### Data for point defects in crystals that contain aluminium: maximum atomic spin moment and maximum gap near the Fermi level

Listed here are the maximum atomic spin moment and maximum gap near the Fermi level of 13 point defects in crystals that contain aluminium, each value calculated with PBEsol in GPAW. The structures used here were relaxed beforehand with PBE.

| crystal | crystal structure | defect | max. spin moment of an atom (μB) | max. gap near the Fermi level (eV) |
|---|---|---|---|---|
| Al2O3 | R-3 | Ce-doped, cell of 40 atoms | 0.90 | 4.8 |
| YAl3O6 | C2/m | Al vacancy (5-fold site), cell of 29 atoms | 0.64 | 3.5 |
| Mg4NbAlO8 | I-4 | H interstitial, cell of 29 atoms | 0.56 | 3.2 |
| ScAlO3 | Cm | 16.7% Ti | 0.54 | 2.9 |
| AlGaO3 | R32 | Ga vacancy, cell of 39 atoms | 0.29 | 3.4 |
| AlInO3 | R32 | In vacancy, cell of 39 atoms | 0.28 | 2.0 |
| Al3InO6 | R3 | 16.7% N | 0.27 | 2.2 |
| AlGa5P6 | P3m1 | Ga vacancy (site 1 of 5), cell of 47 atoms | 0.18 | 0.9 |
| Al3Ga2As3P2 | Cm | As vacancy (site 2 of 3), cell of 29 atoms | 0.15 | 0.8 |
| YAlO3 | R3 | Li interstitial, cell of 41 atoms | 0.15 | 3.6 |
| AlGaIn2O6 | P-6m2 | Hg-doped, cell of 30 atoms | 0.14 | 1.0 |
| ZnAl2Se4 | I-4 | Ge-doped, cell of 35 atoms | 0.12 | 1.2 |
| AlBN2 | P-4m2 | N vacancy, cell of 31 atoms | 0.05 | 1.9 |

- Crystals with a larger maximum gap near the Fermi level mostly have a larger maximum atomic spin moment as well.
- I note the Li interstitial in YAlO3 and ScAlO3 with 16.7% Ti as one departure from the rule. The maximum gap near the Fermi level of the Li interstitial in YAlO3 (3.6 eV) is larger than that of ScAlO3 with 16.7% Ti (2.9 eV), and still its maximum atomic spin moment, 0.15 μB, is smaller than 0.54 μB.
- I split the table into the 9 crystals that contain oxygen and the others. The mean maximum atomic spin moment is 0.42 μB for the first group and 0.12 μB for the second.
- No crystal here has a maximum atomic spin moment above that of Ce-doped Al2O3 (0.90 μB) or below that of the N vacancy in AlBN2 (0.05 μB).